## Band gap, layer spacing, energy above the bulk and work function of sheets that contain selenium

The table below lists the band gap, layer spacing, energy above the bulk and work function of 6 sheets that contain selenium, calculated with PBE+D3(BJ) in GPAW.

| crystal | form | band gap (eV) | layer spacing (Å) | energy above the bulk (J/m²) | work function (eV) |
|---|---|---|---|---|---|
| GeSe2 | 2 layers | 0.000 | 5.953 | 0.4 | 5.52 |
| VSe2 | 2 layers | 0.000 | 6.002 | 0.6 | 5.00 |
| PtSe2 | 4 layers | 0.000 | 4.877 | 0.7 | 4.77 |
| TaSbSe4 | 3 layers | 0.000 | 6.195 | 0.5 | 5.36 |
| NiSe | 3 layers | 0.000 | 5.163 | 0.9 | 4.81 |
| TiSe2 | 3 layers | 0.000 | 5.924 | 0.6 | 5.34 |

The layer spacing ranged from 4.877 Å for PtSe2 to 6.195 Å for TaSbSe4. In most cases, the crystals with the higher energy above the bulk showed the smaller layer spacing. The trend did not hold for VSe2 compared with GeSe2. Although VSe2 had the higher energy above the bulk (0.6 J/m² versus 0.4 J/m²), its layer spacing (6.002 Å) was larger than that of GeSe2 (5.953 Å).